The following table summarises calculated minimum direct gaps for 8 crystals that contain bromine, obtained with PBEsol+D3(BJ) in GPAW 26.7.0. The crystal structures used here had been relaxed beforehand with r2SCAN. The column for the mean atomic mass requires no calculation, as its values are determined by the chemical formula alone.

<table>
<tr><th>crystal</th><th>mean atomic mass (u)</th><th>minimum direct gap (eV)</th></tr>
<tr><td>Cd2Bi2S4IBr (Cm)</td><td>97.78</td><td>1.658</td></tr>
<tr><td>Cs3BrCl2 (P-3m1)</td><td>91.59</td><td>4.424</td></tr>
<tr><td>Rb3SbBr6 (Fm-3m)</td><td>85.76</td><td>2.772</td></tr>
<tr><td>CsSnBrCl2 (P4/mmm)</td><td>80.48</td><td>0.424</td></tr>
<tr><td>CdSbS2Br (C2/m)</td><td>75.64</td><td>1.452</td></tr>
<tr><td>CuBr (zinc blende)</td><td>71.72</td><td>0.365</td></tr>
<tr><td>RbBrO3 (R3m)</td><td>42.67</td><td>3.843</td></tr>
<tr><td>KBrF4 (I4/mcm)</td><td>32.50</td><td>3.284</td></tr>
</table>

Of the crystals listed, Cs3BrCl2 has the largest minimum direct gap (4.424 eV), while the smallest minimum direct gap belongs to CuBr (0.365 eV). Comparing the minimum direct gap with the mean atomic mass across the table reveals no clear trend.